Density of states near the Fermi level and degree of spin polarisation near the Fermi level calculated for crystals that contain oxygen

The following table contains calculated values of density of states near the Fermi level and degree of spin polarisation near the Fermi level for 9 crystals that contain oxygen. The calculations were carried out in VASP with LDA.

| crystal | DOS within 0.2 eV of the Fermi level (states/eV per atom) | degree of spin polarisation (%) |
|---|---|---|
| TiFeO3 (R3c) | 0.5 | 66 |
| VAlO3 (R3c) | 0.7 | 100 |
| BiFeO3 (cubic perovskite) | 0.6 | 68 |
| Cr2CO (R-3m) | 1.2 | 37 |
| SrEuCuO4 (I4mm) | 1.1 | 80 |
| VMn2AuO4 (Pmmm) | 0.5 | 34 |
| BaVO3 (cubic perovskite) | 0.3 | 9 |
| Ba2NbRuO6 (P4/mmm) | 0.4 | 2 |
| Ba2ScRuO6 (Fm-3m) | 0.5 | 25 |

A higher degree of spin polarisation near the Fermi level mostly goes with a higher density of states near the Fermi level in this table, but not in every case. Not all crystals follow the trend, as VAlO3 and Cr2CO show. The degree of spin polarisation near the Fermi level is higher for VAlO3 (100 % versus 37 %), but the density of states near the Fermi level of VAlO3, 0.7 states/eV per atom, is lower than that of Cr2CO, 1.2 states/eV per atom. The highest density of states near the Fermi level in the table is found for Cr2CO (1.2 states/eV per atom), and the lowest density of states near the Fermi level for BaVO3 (0.3 states/eV per atom).